For 16 films with (100) faces that contain oxygen, the band gap and ionisation energy were calculated with HSE06, using VASP 6.6.1, and are listed below. The structures used here come from a prior relaxation with PBEsol.

| crystal | crystal structure | film | band gap (eV) | ionisation energy (eV) |
|---|---|---|---|---|
| Sn5S2O8(100) | – | 12 Å, S at the surface | 0.66 | 6.58 |
| ThHfAg2P2O2(100) | – | 8 Å, Hf at the surface | 0.81 | 4.27 |
| HfWO4(100) | P2_1 | 9.8 Å | 0.86 | 5.02 |
| La2Zn2BiSbO2(100) | – | 8 Å, Bi at the surface | 0.87 | 3.07 |
| La2Zn2SbPO2(100) | – | 8 Å, P at the surface | 1.41 | 3.09 |
| GeSnO4(100) | Cmmm | 9.7 Å | 2.02 | 8.86 |
| Ta2FeO6(100) | P4_2/mnm | 7.2 Å | 2.07 | 6.72 |
| SnO2(100) | rutile | 11.9 Å | 2.95 | 9.17 |
| Zr5Ti5Se2O18(100) | – | 10 Å, Se at the surface | 3.47 | 7.72 |
| LiGaO2(100) | Pna2_1 | 13.5 Å | 3.61 | 6.79 |
| Zr5Ti5S2O18(100) | – | 10 Å, S at the surface | 3.81 | 8.06 |
| HfTiO4(100) | I-4m2 | 9.7 Å | 3.84 | 7.44 |
| ZrTiO4(100) | I-4m2 | 7.8 Å | 4.65 | 7.81 |
| HfO2(100) | – | 7 Å, O at the surface | 5.25 | 6.81 |
| ZrO2(100) | P4_2/mnm | 9.7 Å | 5.69 | 8.65 |
| SiO2(100) | P4_12_12 | 7.5 Å | 7.43 | 9.37 |

Across the table, the ionisation energy mostly increases with the band gap. Compared with GeSnO4(100), HfO2(100) has a larger band gap (5.25 eV against 2.02 eV) but an ionisation energy that is lower (6.81 eV against 8.86 eV). This pair runs against the tendency. The ionisation energy is highest for SiO2(100), at 9.37 eV, and lowest for La2Zn2BiSbO2(100), at 3.07 eV.